The table lists band gaps for 11 crystals that contain lead, calculated with vdW-DF-C09 in SIESTA. All crystal structures had been relaxed with PBEsol before these calculations. Mean atomic masses come from the chemical formulas, not from the calculations.

```
crystal,structure,mean atomic mass (u),band gap (eV)
BaZr2PbO6,P4/mmm,62.3,3.2
CsPbCl3,cubic perovskite,89.3,1.9
BaTi2PbO6,P4/mmm,53.6,1.9
CsPbBr3,cubic perovskite,116.0,1.5
CsPbI3,cubic perovskite,144.2,1.2
Cs2SnPbIBr5,Pmmm,111.8,0.7
Pb4Se3S,Pmmm,137.2,0.3
YAlPb,Cmcm,107.7,0.0
Ba2Mg4PbSb3,P-4m2,94.4,0.0
Si14SnPb,P-42m,44.9,0.0
Ge7SnPb6,C2,133.6,0.0
```

The band gap decreases at each step down the group: CsPbCl3 1.9 eV, CsPbBr3 1.5 eV, CsPbI3 1.2 eV. The table shows no clear relation between band gap and mean atomic mass. The 3 crystals that contain tin have a mean band gap of 0.2 eV, the others one of 1.2 eV.